### Crystals that contain bismuth: bulk modulus, Young's modulus, volume per atom and Poisson's ratio

Each row gives one of 6 crystals that contain bismuth, with the bulk modulus, Young's modulus, volume per atom and Poisson's ratio calculated with r2SCAN+D3(BJ) in VASP 6.6.1.

| crystal | bulk modulus (GPa) | Young's modulus (GPa) | volume per atom (Å³) | Poisson's ratio |
|---|---|---|---|---|
| BiSb7 (R3m) | 38.94 | 62.6 | 31.414 | 0.232 |
| BiSbTe3 (R3m) | 30.68 | 49.0 | 33.817 | 0.234 |
| Bi2Se2S (R-3m) | 34.03 | 51.8 | 27.972 | 0.246 |
| BiSbS3 (R3m) | 36.55 | 55.4 | 25.127 | 0.248 |
| Bi2O3 (Fd-3m) | 41.25 | 55.8 | 17.486 | 0.275 |
| Bi2Te2O (C2/m) | 34.79 | 38.9 | 27.664 | 0.314 |

The volume per atom ranges from 17.486 Å³ for Bi2O3 to 33.817 Å³ for BiSbTe3. In most cases, a crystal with a higher Poisson's ratio has a smaller volume per atom.

BiSbTe3 has a higher Poisson's ratio than BiSb7 (0.234 against 0.232). Its volume per atom, at 33.817 Å³, is nevertheless larger than the 31.414 Å³ of BiSb7. For the 3 crystals that contain antimony, the mean volume per atom comes to 30.119 Å³. For the others it comes to 24.374 Å³.